### Calculated mean nearest-neighbour distance, density of states near the Fermi level and surface energy of films with (110) faces that contain silicon

The table covers 12 films with (110) faces that contain silicon. Each row gives the mean nearest-neighbour distance, density of states near the Fermi level and surface energy as calculated with PBE in Quantum ESPRESSO 7.5.

| crystal | crystal structure | film | mean nearest-neighbour distance (Å) | DOS within 0.2 eV of the Fermi level (states/eV per atom) | surface energy (J/m²) |
|---|---|---|---|---|---|
| CdCo2Si(110) | P4/mmm | 5.9 Å | 2.430 | 1.2 | 1.551 |
| VCo2Si(110) | Heusler | 4.0 Å | 2.317 | 0.9 | 1.904 |
| WSiGe(110) | I4mm | 4.6 Å | 2.540 | 0.9 | 1.866 |
| HfCoSi(110) | half-Heusler | 10.2 Å | 2.410 | 0.9 | 1.689 |
| LaNiSi(110) | I4_1md | 4.4 Å | 2.420 | 0.9 | 1.116 |
| YVSi2(110) | Pmc2_1 | 9.2 Å | 2.521 | 0.9 | 1.062 |
| HfTaSi(110) | Fmmm | 4.5 Å | 2.660 | 0.8 | 2.186 |
| MoSiGe(110) | I4mm | 6.9 Å | 2.579 | 0.7 | 1.880 |
| WSi2(110) | I4/mmm | 13.7 Å | 2.556 | 0.5 | 2.281 |
| NbW2Si6(110) | C2/m | 8.6 Å | 2.526 | 0.4 | 2.244 |
| SrSi2(110) | I4_1/amd | 6.3 Å | 2.618 | 0.4 | 0.647 |
| NiPdSi(110) | half-Heusler | 5.9 Å | 2.346 | 0.3 | 1.221 |

Sorting by surface energy does not put the mean nearest-neighbour distance in any recognizable order.